## Gap between filled and empty levels and defect formation energy of point defects in crystals that contain selenium

For 13 point defects in crystals that contain selenium we compute the gap between filled and empty levels and defect formation energy with PBE+D3(BJ), using VASP, and collect the results in the table below.

| crystal | crystal structure | defect | gap between filled and empty levels (eV) | defect formation energy (eV) |
|---|---|---|---|---|
| Hf3TiSe4S4 | P3m1 | S-on-Se antisite (site 1 of 4), cell of 48 atoms | 0.138 | -0.6 |
| ZrHf3Te3Se5 | Pm | Zr-on-Hf antisite (site 3 of 3), cell of 24 atoms | 0.000 | -0.1 |
| Mo4Te2Se3S3 | P3m1 | Se-on-S antisite (site 1 of 3), cell of 36 atoms | 0.171 | 0.4 |
| W2SeS3 | P3m1 | O interstitial, cell of 25 atoms | 0.661 | 0.7 |
| As2Se3 | C2/m | Se-on-As antisite (3-fold site), cell of 30 atoms | 0.000 | 0.8 |
| GaInSe2 | R3m | Se vacancy (next to 3 In), −1.6% biaxial strain in the (0001) plane, cell of 27 atoms | 0.900 | 1.5 |
| Sn3SeS5 | P3m1 | S vacancy (site 5 of 5), cell of 35 atoms | 0.518 | 1.8 |
| GaSe | R3m | Ga-on-Se antisite (site 2 of 2), cell of 28 atoms | 0.000 | 1.9 |
| BiSb3Te5Se | Cm | Sb interstitial, cell of 31 atoms | 0.000 | 2.0 |
| Bi5SbTe5Se | P3m1 | Sb interstitial, cell of 37 atoms | 0.000 | 2.2 |
| Ga4TeSe3 | P3m1 | Ga-on-Se antisite (site 2 of 3), cell of 32 atoms | 0.000 | 2.7 |
| Al4SeS3 | P3m1 | S vacancy (site 2 of 3), cell of 31 atoms | 0.872 | 3.8 |
| WMoSeS3 | P3m1 | S-on-Mo antisite (next to 6 S), cell of 36 atoms | 0.000 | 5.7 |

We find no clear connection between the defect formation energy and the gap between filled and empty levels of these crystals. The defect formation energy spans a range from -0.6 eV for the S-on-Se antisite in Hf3TiSe4S4 to 5.7 eV for the S-on-Mo antisite in WMoSeS3.

The calculations treat the defects as neutral and take the pure elements as the source and sink of the exchanged atoms.